**Table of band gap and ionisation energy for films that contain cadmium**

Each of the 8 films that contain cadmium in the table was calculated with RPBE in GPAW, and the columns give the resulting band gap and ionisation energy. A prior relaxation with PBE provided the crystal structures for these calculations.

| crystal | crystal structure | film | band gap (eV) | ionisation energy (eV) |
|---|---|---|---|---|
| Zn2CdS3(100) | I-4m2 | 5.9 Å | 2.1 | 5.8 |
| ZnCdSe2(11-20) | R3m | 16.8 Å | 1.3 | 5.6 |
| CdSb4(001) | P2_1/c | 4.5 Å | 0.5 | 4.0 |
| ZnCdO2(11-20) | P3m1 | 6.9 Å | 1.0 | 5.7 |
| CdF2(111) | fluorite | 15.8 Å | 3.2 | 8.1 |
| Cd2AsCl(11-20) | P3m1 | 6.7 Å | 1.1 | 5.1 |
| MgCd2Te3(11-20) | P3m1 | 7.0 Å | 1.9 | 5.3 |
| HgCdSe2(11-20) | P3m1 | 6.6 Å | 1.4 | 5.6 |

In this table, band gap and ionisation energy tend to rise together. MgCd2Te3(11-20) has a larger band gap than ZnCdO2(11-20) (1.9 eV against 1.0 eV), yet its ionisation energy is lower: 5.3 eV against 5.7 eV. The largest band gap in the table belongs to CdF2(111) (3.2 eV), the smallest to CdSb4(001) (0.5 eV).